Point defects in crystals that contain molybdenum: change in volume per atom and distance to the site's neighbours

Using PBEsol as implemented in CP2K 2026.2, the change in volume per atom and distance to the site's neighbours were calculated for 14 point defects in crystals that contain molybdenum. The results are shown below.

```
crystal   crystal structure                                          defect  change in volume (%)  mean distance to neighbours (Å)
InMo3Te3             P6_3/m                      Pb-doped, cell of 28 atoms                −0.470                             3.50
HfMo2           cubic Laves                                        12.5% Sc                −0.055                             3.15
Mo3Si                 Pm-3n                                         16.7% W                 0.215                             2.84
W3Mo2                  Fmmm                                        16.7% Nb                 1.055                             2.75
WMo3                   Immm                                        16.7% Ta                 1.408                             2.74
ZrMo2           cubic Laves                                          25% Nb                 2.316                             2.70
CoRu2Mo              P4/mmm                                          25% Ti                −0.172                             2.65
NiMo                 P4/mmm  25% W, +1.6% biaxial strain in the (001) plane                 0.059                             2.63
MoAs               P6_3/mmc                                           25% P                −3.060                             2.45
TaMoC2                P-6m2                                          25% Nb                 0.101                             2.26
TaW2MoN4               Amm2                                           25% C                 0.586                             2.19
Nb3MoN4               P-6m2                                           25% C                 1.000                             2.18
ReMoO6                 P4mm                                         16.7% F                 2.380                             1.94
CaMoO4               I4_1/a                       W-doped, cell of 48 atoms                −0.065                             1.79
```

The distance to the site's neighbours ranges from 1.79 Å for W-doped CaMoO4 up to 3.50 Å for Pb-doped InMo3Te3. The change in volume per atom does not follow the distance to the site's neighbours in any clear way for these crystals. ZrMo2 with 25% Nb and CoRu2Mo with 25% Ti have nearly the same distance to the site's neighbours (2.70 Å and 2.65 Å), but clearly different changes in volume per atom (2.316 % and −0.172 %).